This table holds calculated volume per atom, density and formation energy for 13 crystals that contain hafnium. The method is SevenNet-0+D3(BJ), and the program is SevenNet 0.13.0. Mean atomic mass comes from the formula, not from the calculations.

```
crystal,structure,mean atomic mass (u),volume per atom (Å³),density (g/cm³),formation energy (eV/atom)
ZrHfSe4,Pmmn,97.60,23.0,7.04,-1.2043
ZrHf3S8,P-42m,73.60,19.9,6.14,-1.5516
Zr3HfS8,P-43m,59.05,20.1,4.87,-1.5524
HfAl2PbO6,P4/mmm,53.56,10.2,8.68,-2.6212
Hf4SiGeSn2O16,Pmmm,54.50,11.5,7.86,-2.7679
CaHfTiPbO6,Pm,56.96,13.2,7.14,-2.9186
Hf2SnO6,P-3m1,63.52,11.0,9.61,-2.9187
Ba4Hf2TiPbO12,I4/mmm,67.67,14.5,7.77,-3.0134
CaHf2PbO6,Pmm2,70.03,14.0,8.29,-3.0365
HfSiO4,F-43m,45.10,23.2,3.23,-3.0789
ZrHfSi2O8,I-4,37.82,9.8,6.39,-3.1977
HfO2,fluorite,70.16,10.7,10.86,-3.5954
HfO2,P2_1/c,70.16,11.4,10.24,-3.6658
```

By and large, the crystals with the larger volume per atom are those with the lower density. Compare CaHf2PbO6 with ZrHfSi2O8. With 14.0 Å³, CaHf2PbO6 has the larger volume per atom (against 9.8 Å³), yet its density of 8.29 g/cm³ is higher than the 6.39 g/cm³ of ZrHfSi2O8. CaHf2PbO6 is denser than ZrHfSi2O8 despite its larger volume per atom, because its atoms are heavier on average: 70.03 u against 37.82 u. Density is the mean atomic mass divided by the volume per atom, so the heavier atoms outweigh the extra room. Of all entries, HfSiO4 has the largest volume per atom (23.2 Å³) and ZrHfSi2O8 the smallest (9.8 Å³). For the 10 crystals that contain oxygen, the mean volume per atom comes to 12.9 Å³. The remaining crystals give 21.0 Å³. For ZrHfSe4 and HfSiO4, volume per atom is nearly equal (23.0 Å³ against 23.2 Å³), while density differs clearly (7.04 g/cm³ against 3.23 g/cm³). Some of these crystals exist only on paper, and calculations like these do not show which can be made.